### Films with (001) faces that contain oxygen: surface energy and mean nearest-neighbour distance

For 11 films with (001) faces that contain oxygen, the table reports the surface energy and mean nearest-neighbour distance, computed at the PET-OMat-S level in UPET.

| crystal | crystal structure | film | surface energy (J/m²) | mean nearest-neighbour distance (Å) |
|---|---|---|---|---|
| LiAlO2(001) | P4_12_12 | 9.4 Å | 1.58 | 1.776 |
| VO2(001) | C2/m | 12.3 Å | 0.57 | 1.829 |
| YVO4(001) | I4_1/a | 5.6 Å | 0.60 | 1.831 |
| ZrGeO4(001) | I4_1/a | 5.3 Å | 0.82 | 1.849 |
| BiVO4(001) | I4_1/a | 8.7 Å | 0.37 | 1.857 |
| CaMoO4(001) | I4_1/a | 11.6 Å | 0.38 | 1.885 |
| GaInO3(001) | C2/m | 17.7 Å | 1.30 | 1.919 |
| SbO2(001) | C2/c | 9.1 Å | 1.03 | 1.989 |
| HfO2(001) | rutile | 4.8 Å | 2.25 | 1.999 |
| Sr2VO4(001) | I4/mmm | 12.6 Å | 0.57 | 2.120 |
| MgO(001) | rock salt | 4.2 Å | 0.89 | 2.128 |

Of the crystals listed, HfO2(001) has the highest surface energy (2.25 J/m²) and BiVO4(001) the lowest (0.37 J/m²). In this table, the mean nearest-neighbour distance and the surface energy show no clear relation. A similar mean nearest-neighbour distance does not imply a similar surface energy: SbO2(001) (1.989 Å, 1.03 J/m²) and HfO2(001) (1.999 Å, 2.25 J/m²) are an example.